None of the numbers below were measured. The density, formation energy and mean nearest-neighbour distance of these 15 crystals that contain carbon were calculated with PBEsol in the unnamed plane-wave code. The mean atomic mass is not a calculated result. It follows directly from each crystal's formula.

| crystal | structure | density (g/cm³) | formation energy (eV/atom) | mean nearest-neighbour distance (Å) | mean atomic mass (u) |
|---|---|---|---|---|---|
| Zr2Nb4C3 | P-3m1 | 7.45 | -0.5534 | 2.204 | 65.57 |
| ScTaC2 | Fd-3m | 9.08 | -0.7664 | 2.232 | 62.48 |
| TaC | P3m1 | 11.67 | -0.0422 | 2.067 | 96.48 |
| HfNb2CN2 | P-3m1 | 10.16 | -1.2484 | 2.204 | 67.39 |
| Ta3W3C5 | Cm | 15.41 | -0.3123 | 2.140 | 104.95 |
| Nb3C2 | P4/mbm | 8.49 | -0.2712 | 2.309 | 60.55 |
| Si2SnC3 | Cmc2_1 | 4.90 | 0.0854 | 1.933 | 35.15 |
| Si4GeSn2C5 | Cm | 4.92 | 0.2708 | 1.963 | 40.20 |
| Hf5NbC3 | P31m | 12.10 | -0.6461 | 2.227 | 113.49 |
| HfTa5C6 | P-3m1 | 14.37 | -0.7521 | 2.225 | 96.28 |
| TiMo3C4 | P-6m2 | 7.73 | -0.1118 | 2.168 | 47.97 |
| ZrHfC2 | I4_1/amd | 9.78 | -0.9683 | 2.309 | 73.43 |
| GeSn4C3 | P-4m2 | 6.52 | 0.7348 | 2.259 | 72.94 |
| ZrNb2CN2 | Imm2 | 7.87 | -1.2273 | 2.197 | 52.84 |
| Mo2Si3C5 | Imm2 | 4.93 | 0.3224 | 1.916 | 33.62 |

The density generally follows the mean atomic mass. Crystals with a higher mean atomic mass mostly show a higher density, even if not all of them do. The trend does not hold for GeSn4C3 and Nb3C2. With 72.94 u against 60.55 u, GeSn4C3 is the one whose mean atomic mass is higher, but its density is lower (6.52 g/cm³ against 8.49 g/cm³). Despite its heavier atoms, GeSn4C3 falls behind Nb3C2 in density. Each of its atoms occupies 18.59 Å³, against 11.84 Å³ in Nb3C2, and since density is mean atomic mass divided by volume per atom, this is the whole story. No crystal in the table exceeds the density of Ta3W3C5, at 15.41 g/cm³, and none falls below that of Si2SnC3, at 4.90 g/cm³. On average, the density is 4.92 g/cm³ for the 3 crystals that contain silicon and 10.05 g/cm³ for the others.